Volume per atom, density of states near the Fermi level and formation energy across a set of crystals of three elements

In GPAW, with PBEsol, the volume per atom, density of states near the Fermi level and formation energy were calculated for 9 crystals of three elements, and the table reports the results. The column of mean atomic mass needs no calculation, since it follows from the formula.

```
crystal          structure  volume per atom (Å³)  DOS within 0.2 eV of the Fermi level (states/eV per atom)  formation energy (eV/atom)  mean atomic mass (u)
CuPtIr                P3m1                13.663                                                        1.3                        0.06                150.28
Cd4Te3Se              C2/m                25.664                                                        0.4                       −0.30                113.93
Ru2ReSi            Heusler                13.530                                                        1.4                        0.13                104.11
LaCd2Ge2             P-3m1                24.060                                                        0.5                       −0.38                101.80
In3AsP2             I4/mmm                20.996                                                        0.5                       −0.04                 80.22
BaBiO3    cubic perovskite                16.543                                                        0.2                       −1.86                 78.86
Zr2TaC3             I4/mmm                12.038                                                        0.2                       −0.87                 66.57
Ni2SiGe               Pmm2                12.101                                                        0.3                       −0.39                 54.53
Ni3Si5P               P3m1                13.265                                                        0.3                       −0.39                 38.61
```

Taken over the whole table, a higher formation energy is mostly found together with a higher density of states near the Fermi level. An exception is LaCd2Ge2 against Cd4Te3Se: LaCd2Ge2 has the higher density of states near the Fermi level of the two (0.5 states/eV per atom against 0.4 states/eV per atom), yet its formation energy of −0.38 eV/atom is lower than that of Cd4Te3Se (−0.30 eV/atom).